Computed electron affinity and band gap: single layers

The electron affinity and band gap shown here for 13 single layers are calculated values. CP2K was used, with PBE as the method.

<table>
<tr><th>crystal</th><th>electron affinity (eV)</th><th>band gap (eV)</th></tr>
<tr><td>SrCdBr4</td><td>4.171</td><td>3.152</td></tr>
<tr><td>MgSnO2</td><td>2.814</td><td>2.236</td></tr>
<tr><td>SnPbI4</td><td>3.921</td><td>2.180</td></tr>
<tr><td>NaAlI4</td><td>4.157</td><td>1.836</td></tr>
<tr><td>Cu2WS4</td><td>3.905</td><td>1.654</td></tr>
<tr><td>NaScI4</td><td>4.567</td><td>1.622</td></tr>
<tr><td>NbSeSI2</td><td>3.895</td><td>1.396</td></tr>
<tr><td>ZrHfSeS5</td><td>4.720</td><td>1.046</td></tr>
<tr><td>LaBiSe2O</td><td>4.455</td><td>0.952</td></tr>
<tr><td>BiSb3Te2Se2S2</td><td>4.857</td><td>0.924</td></tr>
<tr><td>GeBiSbSe4</td><td>4.987</td><td>0.777</td></tr>
<tr><td>Zr4TeSe4S3</td><td>5.321</td><td>0.433</td></tr>
<tr><td>TaRhSe4</td><td>4.930</td><td>0.196</td></tr>
</table>

In general, the electron affinity is smaller where the band gap is larger. SrCdBr4 and NbSeSI2 go against this. Although the band gap of SrCdBr4 (3.152 eV) is larger than that of NbSeSI2 (1.396 eV), a larger electron affinity is obtained for SrCdBr4: 4.171 eV against 3.895 eV. Among the listed crystals, the electron affinity is largest for Zr4TeSe4S3, at 5.321 eV, and smallest for MgSnO2, at 2.814 eV.